The following table collects calculated values of the band gap and surface energy for 13 films that contain indium. Each value was obtained with PBEsol, as implemented in GPAW.

| crystal | crystal structure | film | band gap (eV) | surface energy (J/m²) |
|---|---|---|---|---|
| YSc2InN4(100) | I4/mmm | 4.6 Å | 1.209 | 0.994 |
| Y2In(10-10) | P6_3/mmc | 4.6 Å | 0.000 | 1.223 |
| InS(001) | Pnnm | 5.9 Å | 0.737 | 0.662 |
| KIn3(110) | Fm-3m | 10.7 Å | 0.000 | 0.194 |
| AlIn2SbAs2(11-20) | P3m1 | 8.7 Å | 0.958 | 0.554 |
| InN(110) | zinc blende | 14.1 Å | 0.314 | 1.470 |
| InBi(10-10) | NiAs type | 10.8 Å | 0.000 | 0.396 |
| In4Au(100) | C2/m | 9.2 Å | 0.000 | 0.555 |
| In2IBr(010) | Amm2 | 9.3 Å | 1.329 | 0.152 |
| NaInSe2(11-20) | R-3m | 6.0 Å | 0.953 | 0.488 |
| InCuAg2(100) | I-4m2 | 8.1 Å | 0.000 | 1.076 |
| In3AsP2(11-20) | P3m1 | 8.4 Å | 1.121 | 0.621 |
| AlIn2Sb3(100) | I-4m2 | 4.5 Å | 1.054 | 0.436 |

The surface energy ranges from 0.152 J/m² for In2IBr(010) to 1.470 J/m² for InN(110). The surface energy and the band gap appear to vary independently of each other within this set.